Screening of films with (010) faces: electron affinity and ionisation energy

Listed below are the electron affinity and ionisation energy of 12 films with (010) faces, as obtained from calculations at the LDA level with VASP.

```
crystal           crystal structure             film  electron affinity (eV)  ionisation energy (eV)
TiO2(010)                      Pnma            3.7 Å                   4.675                    8.15
V2O5(010)                      Pmmn            5.8 Å                   5.545                    6.57
Ge2SiN4(010)                 P2_1/m            6.0 Å                   5.080                    6.47
MgZnO2(010)                      Cm            8.1 Å                   3.826                    5.93
Ta2O5(010)                     Cmmm            6.5 Å                   4.056                    5.92
HfSnS3(010)                    Pnma            5.5 Å                   4.438                    5.91
ZnCdHgS3(010)                  Imm2            4.0 Å                   4.153                    5.81
AlGa2In2As5(010)                 Cm            8.2 Å                   4.256                    5.21
SiSn(010)                      Imm2  6.3 Å, H-capped                   4.045                    4.36
K2PtS2(010)                    Immm           13.7 Å                   3.676                    4.23
ZrO2(010)                    P2_1/c            5.2 Å                   1.853                    4.04
Sr3Ca2O5(010)                  C2/m            5.2 Å                   2.058                    3.37
```

In the majority of cases, the crystals of larger electron affinity are also those of higher ionisation energy. An exception is AlGa2In2As5(010). Its electron affinity (4.256 eV) is larger than that of MgZnO2(010) (3.826 eV), yet its ionisation energy, 5.21 eV, is lower than the 5.93 eV of MgZnO2(010). V2O5(010) shows the largest electron affinity in the set, 5.545 eV, while the smallest electron affinity, 1.853 eV, is found for ZrO2(010).